# Minimum optical phonon frequency, bulk modulus and Young's modulus calculated for crystals of 5 elements

Using UPET 0.3.1 with PET-OMat-S, we computed the minimum optical phonon frequency, bulk modulus and Young's modulus of 13 crystals of 5 elements. The results are listed in the table.

| crystal | structure | min. optical phonon at Γ (cm⁻¹) | bulk modulus (GPa) | Young's modulus (GPa) |
|---|---|---|---|---|
| Sn6Pb2Te2Se5S | Pm | 14.9 | 19 | 26 |
| MgAg2HgAs2S6 | P1 | 27.5 | 27 | 36 |
| KHgCO3F | P-6m2 | -246.2 | 52 | 44 |
| GaIn3Sb2AsP | Pm | 37.9 | 46 | 65 |
| Ru2PbAs2H2O10 | C2/m | 42.3 | 86 | 95 |
| ScGaInBN4 | P2/m | 42.9 | 111 | 111 |
| YMgGaSnN4 | Pm | 100.3 | 118 | 129 |
| MnAl5Co2AuPt | Pm | 60.9 | 139 | 142 |
| Ni2PdIrSi2Ge2 | Pm | 90.7 | 151 | 166 |
| Zr2Ni2IrRuSi4 | C222 | 81.6 | 178 | 202 |
| HfNbVIrO8 | Pmmm | -103.4 | 213 | 227 |
| Mg3CdSi2Ge2N8 | P1 | 125.2 | 154 | 230 |
| SrCaTaAlO6 | F-43m | -138.0 | 172 | 251 |

At the top end, the bulk modulus of HfNbVIrO8 was 213 GPa. At the bottom end was Sn6Pb2Te2Se5S, with a bulk modulus of 19 GPa. I found that a higher Young's modulus usually went together with a higher bulk modulus. This did not hold for Mg3CdSi2Ge2N8 and Zr2Ni2IrRuSi4. The Young's modulus of Mg3CdSi2Ge2N8 was higher, 230 GPa against 202 GPa, yet its bulk modulus was lower, 154 GPa against 178 GPa. A second departure from the tendency appeared for SrCaTaAlO6 against HfNbVIrO8. The higher Young's modulus belonged to SrCaTaAlO6 (251 GPa, compared with 227 GPa for HfNbVIrO8), but the bulk modulus we calculated for SrCaTaAlO6 (172 GPa) is lower than that for HfNbVIrO8 (213 GPa). In the table of phonon frequencies, a negative value stood for an imaginary frequency, which meant that the structure was not stable in this form.